The table below lists the minimum direct gaps of 18 crystals of space group C2, calculated with HSEsol in VASP. Structural relaxation preceded these calculations and was performed with PBEsol. The mean atomic mass requires no calculation, since it is determined by the formula alone.

```
crystal     mean atomic mass (u)  minimum direct gap (eV)
Na3LiAl4O8                  19.5                    5.488
TiSi2O6                     22.2                    6.111
Li6HS2I                     23.4                    4.700
LiAl4Cu3O8                  27.1                    3.051
YScSi2O7                    27.5                    6.698
Si2SnO6                     30.1                    5.347
TiGe2O6                     32.1                    6.024
WSi3O8                      33.0                    2.879
LuScSi2O7                   35.3                    6.647
LiAl4Ag3O8                  35.4                    2.939
WGe3O8                      44.1                    2.443
V2ZnCdS7                    45.8                    1.323
Nb2ZnCdS7                   53.5                    1.311
HfTiSe2S2                   74.7                    2.498
Ga3In2As5                   81.3                    0.837
ZrHfSe2S2                   82.0                    2.725
HfSnSe2S2                   86.5                    1.961
TeSe                       103.3                    0.563
```

The table shows a tendency for the minimum direct gap to be smaller in crystals whose mean atomic mass is higher. One counterexample is LuScSi2O7, whose mean atomic mass of 35.3 u is higher than that of Li6HS2I (23.4 u). Its minimum direct gap of 6.647 eV is nevertheless larger than the 4.700 eV found for Li6HS2I.

LuScSi2O7 and LiAl4Ag3O8 differ little in mean atomic mass (35.3 u and 35.4 u) but markedly in minimum direct gap (6.647 eV and 2.939 eV). The mean minimum direct gap is 5.536 eV among the 5 crystals that contain silicon and 2.759 eV among the others. The largest minimum direct gap in the table belongs to YScSi2O7 (6.698 eV), the smallest to TeSe (0.563 eV).